For 11 films that contain oxygen I give here the electron affinity and band gap. The values come from my own calculations with optB88-vdW, run in SIESTA 5.4.2. Before these calculations I relaxed the crystal structures with a different method, r2SCAN.

```
crystal         crystal structure    film  electron affinity (eV)  band gap (eV)
Sr2TiSnO6(100)             P4/mbm   5.7 Å                    2.72            2.7
TaInO4(001)                  P2/c   5.2 Å                    4.23            2.7
Y2O3(0001)                  P-3m1   5.8 Å                    2.49            4.0
Al4CO4(110)                Cmc2_1   9.6 Å                    4.15            0.2
TaNO(001)                    C2/m  19.2 Å                    4.42            1.7
Ba2MgSO6(110)               Fm-3m   5.5 Å                    2.97            1.5
MgHf2O5(001)                 Cmcm   5.2 Å                    2.11            3.4
NbNiO4(001)                  P2/c   7.5 Å                    6.77            0.2
MgZnO2(010)                Pmc2_1  22.4 Å                    3.24            1.8
YClO(100)                  P4/nmm   7.7 Å                    2.29            4.5
LaZnSbO(100)               P4/nmm   6.3 Å                    2.54            0.3
```

On the whole, the electron affinity is smaller where the band gap is larger. The electron affinity of TaInO4(001) is larger than that of LaZnSbO(100) (4.23 eV against 2.54 eV), even though TaInO4(001) has the larger band gap (2.7 eV against 0.3 eV).